## Worked example: density of states near the Fermi level and substitution energy of tungsten-doped crystals

The following table collects the density of states near the Fermi level and substitution energy for 9 tungsten-doped crystals. Every entry comes from a calculation with PBE+D3(BJ) in GPAW.

| crystal | crystal structure | defect | DOS within 0.4 eV of the Fermi level (states/eV per atom) | substitution energy (eV) |
|---|---|---|---|---|
| ZrCl3 | P6_3/mcm | W-doped, cell of 24 atoms | 0.38 | 4.905 |
| Ti2Se3S | P3m1 | W-doped, cell of 24 atoms | 0.52 | 1.843 |
| NbMoS4 | P-6m2 | W-doped, +3% biaxial strain in the (0001) plane, cell of 24 atoms | 0.31 | 0.764 |
| VSbSe4 | P-6m2 | W-doped, cell of 24 atoms | 0.52 | 0.743 |
| NbMoSe4 | P-6m2 | W-doped, cell of 24 atoms | 0.40 | 0.348 |
| TaMoSe4 | P-6m2 | W-doped, −0.75% biaxial strain in the (0001) plane, cell of 24 atoms | 0.37 | 0.346 |
| TaMoTe2S2 | P-6m2 | W-doped, cell of 24 atoms | 0.52 | 0.160 |
| VMoS4 | P-6m2 | W-doped, cell of 24 atoms | 0.29 | 0.144 |
| ReSnSeS3 | P3m1 | W-doped, cell of 24 atoms | 0.46 | -0.956 |

Among the crystals, 5 contain molybdenum. Their density of states near the Fermi level averages 0.38 states/eV per atom, and that of the other crystals averages 0.47 states/eV per atom. There is no obvious tendency linking density of states near the Fermi level and substitution energy among these crystals.